Summary of density and band gap across crystals of space group I-43m that contain oxygen

Entries: 8 crystals of space group I-43m that contain oxygen. Columns: density and band gap, as calculated with PBEsol in VASP 6.6.1.

```
crystal  density (g/cm³)  band gap (eV)
K3SbO4              3.40            2.7
Na3SbO4             3.91            2.1
Li3NbO4             4.02            4.0
Li3SbO3             4.03            2.8
Li3BiO4             5.95            1.2
Li3TaO4             5.96            4.4
Ag3SbO3             7.65            0.0
TaTl3O4             9.08            2.4
```

No clear link between the density and the band gap is visible here. Li3BiO4 and Li3TaO4 have nearly the same density (5.95 g/cm³ and 5.96 g/cm³), but their band gap differs clearly: 1.2 eV against 4.4 eV. Mean band gap: 3.1 eV for the 4 crystals that contain lithium, 1.8 eV for the rest.